## Table of band gaps for crystals of space group P2_1/m

For 6 crystals of space group P2_1/m, we worked out the band gaps. The method was r2SCAN+D3(BJ), and the program was VASP 6.6.1. The table shows the values. The crystal structures were relaxed with r2SCAN before these calculations. The mean atomic mass is not a calculated result. It follows from the formula.

| crystal | mean atomic mass (u) | band gap (eV) |
|---|---|---|
| CuSnO2 | 53.56 | 0.0 |
| CdSnO2 | 65.78 | 0.7 |
| MgSnO2 | 43.75 | 2.1 |
| NaHO | 13.33 | 3.7 |
| CsPH2O4 | 28.74 | 6.0 |
| KClO3 | 24.51 | 6.0 |

Taking only the 3 crystals that contain tin, the mean band gap is 0.9 eV. Taking all the others, it is 5.2 eV. There is a trend in the table. Crystals with a higher mean atomic mass tend to have a smaller band gap. Compare CsPH2O4 with NaHO. The mean atomic mass is higher for CsPH2O4 (28.74 u) than for NaHO (13.33 u). But the band gap of CsPH2O4 (6.0 eV) is larger than that of NaHO (3.7 eV).